**Calculated gap between filled and empty levels and maximum atomic spin moment for point defects in crystals that contain sulfur**

For 9 point defects in crystals that contain sulfur, gap between filled and empty levels and maximum atomic spin moment were calculated with LDA using VASP 6.6.1. The results are listed below. All structures had been relaxed with r2SCAN before these calculations.

| crystal | crystal structure | defect | gap between filled and empty levels (eV) | max. spin moment of an atom (μB) |
|---|---|---|---|---|
| SrAlGaS4 | P4/nbm | Sn-doped, cell of 28 atoms | 0.06 | 0.191 |
| ScBiSO2 | P-6m2 | N-doped, cell of 30 atoms | 0.20 | 0.480 |
| Mg2SeS | R3m | H interstitial, cell of 33 atoms | 0.36 | 0.245 |
| In2S3 | R-3c | Ag-doped, cell of 40 atoms | 0.00 | 0.326 |
| CrCuS2 | R3m | Mn-doped, cell of 28 atoms | 0.00 | 3.614 |
| NaCrS2 | R-3m | S vacancy, cell of 27 atoms | 0.08 | 2.911 |
| Na2H6SeSO10 | P1 | Hg-doped, cell of 40 atoms | 0.00 | 0.392 |
| W2Mo2Se3S5 | – | 16.7% I, sheet | 0.13 | 0.509 |
| PbSb2S3O3 | Cm | Sn-doped, cell of 27 atoms | 0.10 | 0.235 |

The data show no consistent pattern between maximum atomic spin moment and gap between filled and empty levels.